### Results for crystals of space group P3m1, density of states near the Fermi level, mean nearest-neighbour distance and density

Below are 8 crystals of space group P3m1 with their density of states near the Fermi level, mean nearest-neighbour distance and density. The values were calculated with vdW-DF-C09, using SIESTA. Unlike the other columns, the mean atomic mass follows directly from the formula.

```
crystal    DOS within 0.2 eV of the Fermi level (states/eV per atom)  mean atomic mass (u)  mean nearest-neighbour distance (Å)  density (g/cm³)
GaIn2Te4                                                         0.5                   116                                 2.81             5.66
ReWSe2S2                                                         0.5                    99                                 2.46             8.82
GaIn2Se4                                                         0.4                    88                                 2.61             5.23
Sn2TeS3                                                          0.2                    77                                 2.69             5.17
Zr2TeS3                                                          0.2                    68                                 2.61             4.71
GaIn2S4                                                          0.4                    61                                 2.47             4.20
AlGa3AsN3                                                        0.2                    44                                 2.01             5.31
AlGa3PN3                                                         0.1                    39                                 2.00             4.82
```

The mean nearest-neighbour distance ranges from 2.00 Å for AlGa3PN3 to 2.81 Å for GaIn2Te4. There is a tendency for the mean nearest-neighbour distance to be larger in crystals whose mean atomic mass is higher. ReWSe2S2 and Zr2TeS3 go against this. The mean atomic mass of ReWSe2S2 is higher (99 u against 68 u), but its mean nearest-neighbour distance is smaller (2.46 Å against 2.61 Å). The mean nearest-neighbour distance increases step by step along GaIn2S4 2.47 Å, GaIn2Se4 2.61 Å, GaIn2Te4 2.81 Å, where only one element moves down a group.